## Crystals of four elements: calculated Fermi velocity and density of states near the Fermi level

The table below lists the Fermi velocity and density of states near the Fermi level of 9 crystals of four elements, calculated with rSCAN in VASP. All calculations start from structures relaxed beforehand with r2SCAN.

| crystal | structure | mean Fermi velocity (×10⁵ m/s) | DOS within 0.2 eV of the Fermi level (states/eV per atom) |
|---|---|---|---|
| TiCrSiC | R3m | 2.36 | 0.92 |
| MnFeNiPt | P4mm | 2.94 | 0.83 |
| TiFeNiPt | P4mm | 3.28 | 0.76 |
| TaGeSnC | Pmm2 | 4.71 | 0.49 |
| ZrMoCN | R3m | 5.00 | 0.37 |
| LaLuBiP | R3m | 5.49 | 0.16 |
| GeSnPbC | Pmm2 | 6.84 | 0.24 |
| HgPbSeS | P4/mmm | 7.32 | 0.21 |
| ZnPbSeS | P4/mmm | 7.74 | 0.17 |

The highest density of states near the Fermi level in the table belongs to TiCrSiC (0.92 states/eV per atom), the lowest to LaLuBiP (0.16 states/eV per atom). In general, a higher Fermi velocity goes with a lower density of states near the Fermi level, although the trend is not strict.

The trend does not hold for HgPbSeS and LaLuBiP. Although the Fermi velocity of HgPbSeS is higher, at 7.32 ×10⁵ m/s compared with 5.49 ×10⁵ m/s, its density of states near the Fermi level is higher: 0.21 states/eV per atom against 0.16 states/eV per atom. The 3 crystals that contain lead have a mean density of states near the Fermi level of 0.21 states/eV per atom, while the others average 0.59 states/eV per atom.

These calculations leave open whether every crystal listed can be made, and several exist only on paper.